### Mean nearest-neighbour distance and formation energy of crystals that contain selenium

This table gives calculated values of the mean nearest-neighbour distance and formation energy for 13 crystals that contain selenium. The calculations used optB88-vdW as implemented in VASP 6.6.1.

| crystal | structure | mean nearest-neighbour distance (Å) | formation energy (eV/atom) |
|---|---|---|---|
| CoNiSe3 | R-3 | 2.37 | -0.289 |
| AlAgSeS | I2_12_12_1 | 2.39 | -0.793 |
| Ga4TeSeS2 | P3m1 | 2.46 | -0.573 |
| AlWSe4 | Cmmm | 2.50 | -0.333 |
| ScZnAsSe | R3m | 2.51 | -0.810 |
| ZnInAsSe | R3m | 2.52 | -0.420 |
| GeSnSe2S2 | P2/m | 2.56 | -0.328 |
| Cd4TeSe3 | P-43m | 2.71 | -0.534 |
| In2TeSe | R3m | 2.78 | -0.393 |
| GeBi2Te2Se2 | Pmm2 | 2.83 | -0.140 |
| Sn2SeS | P4/mmm | 2.98 | -0.539 |
| Pb3SeS2 | P-3m1 | 3.01 | -0.691 |
| Pb2SeS | P4/mmm | 3.05 | -0.646 |

The formation energy ranges from -0.810 eV/atom for ScZnAsSe to -0.140 eV/atom for GeBi2Te2Se2. There is no obvious connection here between the formation energy and the mean nearest-neighbour distance. Of the crystals listed, 6 contain sulfur. Their mean formation energy is -0.595 eV/atom, while that of the others is -0.417 eV/atom.